Computed mean nearest-neighbour distance, surface energy and density of states near the Fermi level across films with (110) faces

For 8 films with (110) faces, I calculated mean nearest-neighbour distance, surface energy and density of states near the Fermi level with PBE in CP2K, and the table collects them.

| crystal | crystal structure | film | mean nearest-neighbour distance (Å) | surface energy (J/m²) | DOS within 0.2 eV of the Fermi level (states/eV per atom) |
|---|---|---|---|---|---|
| ZnNi(110) | P4/mmm | 5.8 Å | 2.476 | 1.58 | 0.522 |
| LiPd(110) | CsCl type | 6.2 Å | 2.549 | 1.05 | 0.400 |
| LaPtGe(110) | I4_1md | 7.6 Å | 2.688 | 1.00 | 0.741 |
| PdIr(110) | P4/mmm | 7.8 Å | 2.667 | 2.15 | 1.419 |
| NiSiGe(110) | half-Heusler | 5.9 Å | 2.405 | 1.00 | 0.565 |
| WMoN(110) | I4_1md | 6.0 Å | 2.003 | 2.73 | 0.814 |
| LaC2(110) | I4/mmm | 11.2 Å | 1.744 | 0.56 | 0.333 |
| V2N(110) | I4_1/amd | 4.2 Å | 1.901 | 2.73 | 1.166 |

There is a tendency for density of states near the Fermi level and surface energy to rise together: where the density of states near the Fermi level is higher, the surface energy is usually higher too. Not every crystal follows the trend. For LaPtGe(110) the density of states near the Fermi level is 0.741 states/eV per atom, higher than the 0.522 states/eV per atom of ZnNi(110), and still its surface energy (1.00 J/m²) is lower than that of ZnNi(110) (1.58 J/m²).